Computed mean nearest-neighbour distance and lattice parameter b for crystals of space group Pmm2 that contain chlorine

Calculations with MACE-MPA-0+D3(BJ) in MACE 0.3.16 provided the mean nearest-neighbour distance and lattice parameter b of the 8 crystals of space group Pmm2 that contain chlorine listed here.

\begin{tabular}{lrr}
\hline
crystal & mean nearest-neighbour distance (Å) & b (Å) \\
\hline
ZrTiN2Cl2 & 2.21 & 4.031 \\
TiCdCl2O2 & 2.17 & 3.819 \\
NaAuICl & 2.68 & 5.216 \\
TiHgCl2O2 & 2.18 & 3.826 \\
CuAuICl & 2.49 & 4.344 \\
Ti2BrN2Cl & 2.17 & 3.914 \\
TiZnCl2O2 & 2.10 & 3.774 \\
Zr2BrN2Cl & 2.33 & 4.138 \\
\hline
\end{tabular}

In this set, TiZnCl2O2 has the smallest lattice parameter b, 3.774 Å, and NaAuICl the largest, 5.216 Å. In general, the lattice parameter b is larger where the mean nearest-neighbour distance is larger. The tendency fails for TiHgCl2O2 and Ti2BrN2Cl. Although TiHgCl2O2 has the larger mean nearest-neighbour distance, 2.18 Å against 2.17 Å, its lattice parameter b of 3.826 Å is smaller than the 3.914 Å of Ti2BrN2Cl.